### Table of density of states near the Fermi level, maximum shift of a host atom and defect formation energy for point defects in crystals that contain silicon

The table below lists the density of states near the Fermi level, maximum shift of a host atom and defect formation energy of 8 point defects in crystals that contain silicon. All values were calculated with r2SCAN in the unnamed code.

| crystal | crystal structure | defect | DOS within 0.4 eV of the Fermi level (states/eV per atom) | max. shift of a host atom (Å) | defect formation energy (eV) |
|---|---|---|---|---|---|
| Si3GeSn2C4 | R3m | Kr interstitial, cell of 31 atoms | 0.11 | 1.55 | 6.756 |
| Ti2CoNiSi8 | Cmmm | Si-on-Ti antisite, cell of 24 atoms | 0.37 | 0.03 | 3.938 |
| TaW2Si6 | C2/m | Si vacancy (next to 5 Si, 3 Ta and 2 W), cell of 26 atoms | 0.32 | 0.09 | 2.865 |
| Si3Ge3Sn2 | Pm | Si interstitial, cell of 33 atoms | 0.08 | 0.76 | 2.737 |
| LuTiSi | P4/nmm | Ti vacancy, cell of 23 atoms | 0.93 | 0.12 | 2.690 |
| SrAg2Si2 | I4/mmm | Ag-on-Si antisite, cell of 25 atoms | 0.31 | 0.21 | 0.698 |
| CaAl8Au4Si | P4mm | Au-on-Al antisite (site 1 of 4), cell of 28 atoms | 0.27 | 0.10 | -0.095 |
| Si2GeSnC2 | P3m1 | Si vacancy (next to 4 Ge), cell of 35 atoms | 0.10 | 0.39 | -0.621 |

The maximum shift of a host atom and the density of states near the Fermi level tend to move in opposite directions here: a larger maximum shift of a host atom usually comes with a lower density of states near the Fermi level. Compare the Ti vacancy in LuTiSi with the Si vacancy in TaW2Si6. Although the Ti vacancy in LuTiSi has the larger maximum shift of a host atom (0.12 Å versus 0.09 Å), its density of states near the Fermi level of 0.93 states/eV per atom is higher than the 0.32 states/eV per atom of the Si vacancy in TaW2Si6. Of the crystals in the table, 3 contain germanium. Their mean density of states near the Fermi level is 0.10 states/eV per atom, while the others average 0.44 states/eV per atom. The defects are neutral, and their energies are for atoms exchanged with the pure elements.